Calculated values (PBE, the unnamed code) of the densities are listed for 17 crystals with the cubic Laves structure. No calculation is needed for the mean atomic mass, which follows from the formula. Volumes calculated with PBE tend to be slightly larger than measured ones. The densities are correspondingly slightly too low.

| crystal | density (g/cm³) | mean atomic mass (u) |
|---|---|---|
| K2Ta | 4.6 | 86 |
| Fe2Ru | 9.9 | 71 |
| Ru2Mo | 11.0 | 99 |
| Cr2Ni | 7.7 | 54 |
| Cu2Os | 14.2 | 106 |
| Ta2Au | 16.4 | 186 |
| MgTl2 | 7.7 | 144 |
| SrW2 | 11.7 | 152 |
| Cs2Na | 1.8 | 96 |
| FeNi2 | 8.2 | 58 |
| Sc2I | 4.2 | 72 |
| Sc2Cr | 3.5 | 47 |
| SrRe2 | 12.7 | 153 |
| Zn2Al | 5.4 | 53 |
| NbCu2 | 8.8 | 73 |
| LaTa2 | 11.9 | 167 |
| Ca2Ta | 5.3 | 87 |

In most cases, the crystal with the higher density also has the higher mean atomic mass. Counterexample: Cr2Ni and Cs2Na. Density: 7.7 g/cm³ and 1.8 g/cm³. Mean atomic mass: 54 u and 96 u. So Cr2Ni has the higher density and yet the lower mean atomic mass. Volume per atom: 86.83 Å³ for Cs2Na, 11.76 Å³ for Cr2Ni. Since density equals mean atomic mass over volume per atom, the larger volume of Cs2Na makes it less dense than Cr2Ni despite its heavier atoms. The highest density belongs to Ta2Au, at 16.4 g/cm³. The lowest belongs to Cs2Na, at 1.8 g/cm³.